## Mean nearest-neighbour distance, effective hole mass and formation energy of crystals of four elements

VASP 6.6.1 calculations with r2SCAN supplied the mean nearest-neighbour distance, effective hole mass and formation energy of the 17 crystals of four elements tabulated below.

| crystal | mean nearest-neighbour distance (Å) | hole mass (mₑ) | formation energy (eV/atom) |
|---|---|---|---|
| MgIn2SnAs4 (Aem2) | 2.611 | 0.10 | −0.397 |
| Cd2SiGeAs4 (I-4) | 2.447 | 0.10 | −0.178 |
| GaBSbAs (R3m) | 2.229 | 0.16 | −0.019 |
| Zn2SiGeP4 (Pc) | 2.284 | 0.33 | −0.335 |
| In4TeSe2S (Cm) | 2.768 | 0.34 | −0.507 |
| MgPbSeS (P-6m2) | 2.818 | 0.34 | −1.020 |
| Sc3AlGa3N7 (Cm) | 2.092 | 0.47 | −1.176 |
| BaHf2SnO6 (P4/mmm) | 2.230 | 0.53 | −3.194 |
| MgTiGaIr (F-43m) | 2.686 | 0.68 | −0.657 |
| Ba3SrCa2O6 (P-62m) | 2.541 | 1.00 | −2.852 |
| Sc2AlGaO6 (P-6m2) | 1.940 | 1.20 | −3.297 |
| Cs4CdAsP (R3m) | 3.135 | 1.35 | −0.508 |
| Y2ScAlO6 (P-6m2) | 2.014 | 1.50 | −3.729 |
| ZrHf2GeO8 (Cmmm) | 1.984 | 2.02 | −3.291 |
| K4MgAsP (R3m) | 2.941 | 2.24 | −0.510 |
| Li3ScCl4F2 (I4/mmm) | 2.164 | 2.59 | −2.580 |
| SiGe2SnO8 (C2) | 1.712 | 3.09 | −2.007 |

Crystals with a larger effective hole mass tend to have a lower formation energy. K4MgAsP runs against this tendency: its effective hole mass of 2.24 mₑ is larger than that of BaHf2SnO6 (0.53 mₑ), yet its formation energy, −0.510 eV/atom, is higher than the −3.194 eV/atom of BaHf2SnO6. Another exception is formed by SiGe2SnO8 and Sc2AlGaO6, since SiGe2SnO8 combines the larger effective hole mass (3.09 mₑ, versus 1.20 mₑ for Sc2AlGaO6) with a formation energy that is higher (−2.007 eV/atom, versus −3.297 eV/atom). Between Y2ScAlO6, at −3.729 eV/atom, and GaBSbAs, at −0.019 eV/atom, lie all other formation energies of the table. Among the 6 crystals that contain oxygen, the formation energy averages −3.062 eV/atom. The remaining crystals average −0.717 eV/atom. Not all of these crystals need exist outside of calculations, since calculations of this kind do not show whether they can be made.